For 16 crystals that contain nickel, the table gives the minimum optical phonon frequency, Debye temperature and elastic constant C33 as calculated with MACE-MPA-0 in MACE.

```json
[
  {"crystal": "InNiSn (I4/mmm)", "min. optical phonon at Γ (cm⁻¹)": 56, "elastic Debye temperature (K)": 207.24, "C33 (GPa)": 152},
  {"crystal": "Hf2NiIr (P4/mmm)", "min. optical phonon at Γ (cm⁻¹)": 46, "elastic Debye temperature (K)": 183.28, "C33 (GPa)": 189},
  {"crystal": "NiAg (R-3m)", "min. optical phonon at Γ (cm⁻¹)": 96, "elastic Debye temperature (K)": 308.24, "C33 (GPa)": 202},
  {"crystal": "Ni3Ag2 (R-3m)", "min. optical phonon at Γ (cm⁻¹)": 47, "elastic Debye temperature (K)": 305.70, "C33 (GPa)": 212},
  {"crystal": "CoNiIrSi6 (I4mm)", "min. optical phonon at Γ (cm⁻¹)": 92, "elastic Debye temperature (K)": 386.88, "C33 (GPa)": 233},
  {"crystal": "Ni2Pd (I4/mmm)", "min. optical phonon at Γ (cm⁻¹)": 135, "elastic Debye temperature (K)": 410.80, "C33 (GPa)": 239},
  {"crystal": "Al4Ni3Pt (R3)", "min. optical phonon at Γ (cm⁻¹)": 115, "elastic Debye temperature (K)": 440.12, "C33 (GPa)": 252},
  {"crystal": "CoNi2Mo2 (I4mm)", "min. optical phonon at Γ (cm⁻¹)": 72, "elastic Debye temperature (K)": 361.69, "C33 (GPa)": 259},
  {"crystal": "Zr2Co3Ni (R-3m)", "min. optical phonon at Γ (cm⁻¹)": 97, "elastic Debye temperature (K)": 365.99, "C33 (GPa)": 259},
  {"crystal": "MnNiPt (P3m1)", "min. optical phonon at Γ (cm⁻¹)": 80, "elastic Debye temperature (K)": 316.97, "C33 (GPa)": 277},
  {"crystal": "FeCoNi6 (P4/mmm)", "min. optical phonon at Γ (cm⁻¹)": 148, "elastic Debye temperature (K)": 517.64, "C33 (GPa)": 315},
  {"crystal": "AlNiRh (P3m1)", "min. optical phonon at Γ (cm⁻¹)": 97, "elastic Debye temperature (K)": 419.64, "C33 (GPa)": 328},
  {"crystal": "Co2Ni3O5 (R-3m)", "min. optical phonon at Γ (cm⁻¹)": 97, "elastic Debye temperature (K)": 626.95, "C33 (GPa)": 332},
  {"crystal": "Co3Ni4Cu (P3m1)", "min. optical phonon at Γ (cm⁻¹)": 51, "elastic Debye temperature (K)": 459.07, "C33 (GPa)": 346},
  {"crystal": "NiPtRh6 (P-6m2)", "min. optical phonon at Γ (cm⁻¹)": 93, "elastic Debye temperature (K)": 379.50, "C33 (GPa)": 354},
  {"crystal": "Co2Ni (CdI2 type)", "min. optical phonon at Γ (cm⁻¹)": 113, "elastic Debye temperature (K)": 513.23, "C33 (GPa)": 378}
]
```

Where the Debye temperature is higher, the minimum optical phonon frequency is mostly higher as well. One exception is Co3Ni4Cu, whose Debye temperature (459.07 K) is higher than that of NiAg (308.24 K) while its minimum optical phonon frequency (51 cm⁻¹) is lower than that of NiAg (96 cm⁻¹). Co2Ni3O5 and Ni2Pd also run counter to the trend, with Debye temperature values of 626.95 K and 410.80 K but minimum optical phonon frequency values of 97 cm⁻¹ and 135 cm⁻¹, respectively, i.e., a higher Debye temperature but a lower minimum optical phonon frequency for Co2Ni3O5. The minimum optical phonon frequency is highest for FeCoNi6 (148 cm⁻¹) and lowest for Hf2NiIr (46 cm⁻¹).